**Computed minimum direct gap, elastic constant C11 and bulk modulus of crystals that contain selenium**

Here 6 crystals that contain selenium are listed with minimum direct gap, elastic constant C11 and bulk modulus. These values were calculated in VASP 6.6.1 with PBE+D3(BJ).

```
crystal            minimum direct gap (eV)  C11 (GPa)  bulk modulus (GPa)
GaInSe2 (R3m)                          0.3       75.4               28.93
SbAsTeSe2 (R3m)                        0.3       96.0               44.30
Zr2Se3S (P3m1)                         0.9      119.6               37.68
GaInSe2 (P6_3mc)                       0.4       74.4               28.73
RuSe2 (Pa-3)                           0.6      335.0              153.34
GeSn3Se4S4 (P3m1)                      0.5      118.3               36.18
```

A larger minimum direct gap mostly goes with a higher elastic constant C11. This is a tendency, not a strict rule. Compare GaInSe2 (P6_3mc) with SbAsTeSe2. The minimum direct gap of GaInSe2 (P6_3mc) is larger: 0.4 eV against 0.3 eV. The elastic constant C11 of GaInSe2 (P6_3mc) is lower: 74.4 GPa against 96.0 GPa.